## Films with (11-20) faces: electron affinity, band gap and ionisation energy

6 films with (11-20) faces listed. Their electron affinity, band gap and ionisation energy were calculated with MS2, run in GPAW 26.7.0. Structures were relaxed beforehand with a different method, r2SCAN.

```
crystal,crystal structure,film,electron affinity (eV),band gap (eV),ionisation energy (eV)
Ba2Li2CS(11-20),P-6m2,8.3 Å,2.0,0.28,2.29
AlGa4As5(11-20),R3m,6.0 Å,4.9,0.43,5.29
Al2GaAs3(11-20),P3m1,8.0 Å,4.1,1.38,5.50
SiGe3(11-20),R3m,"7.9 Å, H-capped",3.2,1.51,4.74
In2SbAs(11-20),P3m1,4.4 Å,3.6,1.61,5.26
SiGe(11-20),wurtzite,"7.9 Å, H-capped",2.9,2.13,5.04
```

Electron affinity and ionisation energy tend to rise together here. There are exceptions. One case that does not fit: AlGa4As5(11-20) against Al2GaAs3(11-20). The electron affinity of AlGa4As5(11-20) is larger (4.9 eV against 4.1 eV). Its ionisation energy is lower (5.29 eV against 5.50 eV). Split the table. The 3 crystals that contain arsenic have a mean electron affinity of 4.2 eV. The remaining ones have 2.7 eV. For electron affinity, AlGa4As5(11-20) is at the top with 4.9 eV and Ba2Li2CS(11-20) at the bottom with 2.0 eV.